Here are 9 crystals of space group I4mm. The columns show formation energies. These are calculated values. The method is PBEsol, and the program is Quantum ESPRESSO 7.5. The mean atomic mass is known from the formula alone. The calculations do not produce it.

| crystal | mean atomic mass (u) | formation energy (eV/atom) |
|---|---|---|
| Al3Cu2Ag2 | 60.54 | -0.1162 |
| VMoS5 | 43.88 | -0.2431 |
| Cd4PbSe2S3 | 91.10 | -0.4757 |
| CoPtRuSi6 | 58.18 | -0.4777 |
| Ca3NiReSe7 | 76.49 | -0.8247 |
| YSc3InN5 | 40.86 | -1.5420 |
| ReWMo2O12 | 47.12 | -1.9665 |
| LaScNiO4 | 43.79 | -2.5119 |
| SrMgTi2O6 | 30.37 | -3.0363 |

Al3Cu2Ag2 has the highest formation energy in the table, at -0.1162 eV/atom. SrMgTi2O6 has the lowest, at -3.0363 eV/atom. The mean atomic mass and the formation energy tend to rise together. A higher mean atomic mass usually comes with a higher formation energy. Some crystals may not follow. Not every pair fits. Ca3NiReSe7 has the higher mean atomic mass, 76.49 u compared with 43.88 u for VMoS5. Its formation energy, -0.8247 eV/atom, is lower than the -0.2431 eV/atom of VMoS5. Group the crystals by whether they contain oxygen. The 3 that do average -2.5049 eV/atom in formation energy. The others average -0.6132 eV/atom. VMoS5 and LaScNiO4 have nearly the same mean atomic mass: 43.88 u and 43.79 u. Their formation energy differs clearly: -0.2431 eV/atom and -2.5119 eV/atom.